We calculated the density, volume per atom and shear modulus of 14 crystals that contain copper with EAM in LAMMPS, and the table collects the results.

| crystal | density (g/cm³) | volume per atom (Å³) | shear modulus (GPa) |
|---|---|---|---|
| CoNiCu2 (I-4m2) | 8.9 | 11.4 | 68 |
| Fe2CoCu (Cmmm) | 8.3 | 11.7 | 41 |
| Cu6Ag (C2/m) | 9.1 | 12.7 | 42 |
| Cu3Pt2 (I4/mmm) | 14.9 | 12.9 | 52 |
| NiCu7Ag2Pt2 (Pmmm) | 11.9 | 12.9 | 33 |
| Co2CuAg (P-6m2) | 9.2 | 13.0 | 44 |
| CoCu2Ag (P4/mmm) | 9.1 | 13.4 | 38 |
| Cu3AgPt2 (Pm) | 14.1 | 13.5 | 43 |
| Cu3Ag2Pt (Cm) | 11.7 | 14.2 | 39 |
| ZrCu4Pd3 (Im-3m) | 9.7 | 14.3 | 26 |
| Ti2CoCu (P4/nmm) | 6.2 | 14.5 | 35 |
| Ta7Cu6 (R-3m) | 14.1 | 14.9 | 30 |
| Zr3Cu4Pd (Im-3m) | 8.4 | 15.6 | 38 |
| AlCuAg (Imma) | 6.8 | 16.1 | 27 |

- Comparing any two crystals, the one with the larger volume per atom usually has the lower shear modulus.
- Cu3Ag2Pt and NiCu7Ag2Pt2 go against this tendency: Cu3Ag2Pt has the larger volume per atom (14.2 Å³ against 12.9 Å³), yet its shear modulus, 39 GPa, is higher than that of NiCu7Ag2Pt2, 33 GPa.
- Co2CuAg and Fe2CoCu also do not follow the rule. Judged by volume per atom, Co2CuAg ranks above Fe2CoCu (13.0 Å³ against 11.7 Å³), whereas its shear modulus is higher than that of Fe2CoCu, at 44 GPa compared with 41 GPa.
- Among these crystals, ZrCu4Pd3 has the lowest shear modulus, 26 GPa, while that of CoNiCu2 is highest, 68 GPa.